The following table collects calculated lattice parameter b and volume per atom for 8 crystals of space group Pnnm that contain boron. We obtain them with MACE-MPA-0 in MACE 0.3.16. The calculations do not produce the mean atomic mass. It follows from the formula.

| crystal | b (Å) | volume per atom (Å³) | mean atomic mass (u) |
|---|---|---|---|
| FeB4 | 5.29 | 7.04 | 19.82 |
| Mg3B2O6 | 5.43 | 9.62 | 17.32 |
| CrB4 | 5.46 | 7.47 | 19.05 |
| RuB4 | 5.63 | 8.09 | 28.86 |
| Mg3B2S6 | 6.80 | 18.37 | 26.08 |
| MgSi2B2 | 7.24 | 13.34 | 20.42 |
| Mg3B2Se6 | 7.26 | 22.03 | 51.67 |
| MgGe2B2 | 7.50 | 14.83 | 38.24 |

As a rule, the volume per atom is larger where the lattice parameter b is larger. Compare CrB4 with Mg3B2O6: the lattice parameter b is 5.46 Å for CrB4 and 5.43 Å for Mg3B2O6, while the volume per atom is 7.47 Å³ and 9.62 Å³. So the crystal with the larger lattice parameter b here has the smaller volume per atom. The volume per atom ranges from 7.04 Å³ for FeB4 to 22.03 Å³ for Mg3B2Se6.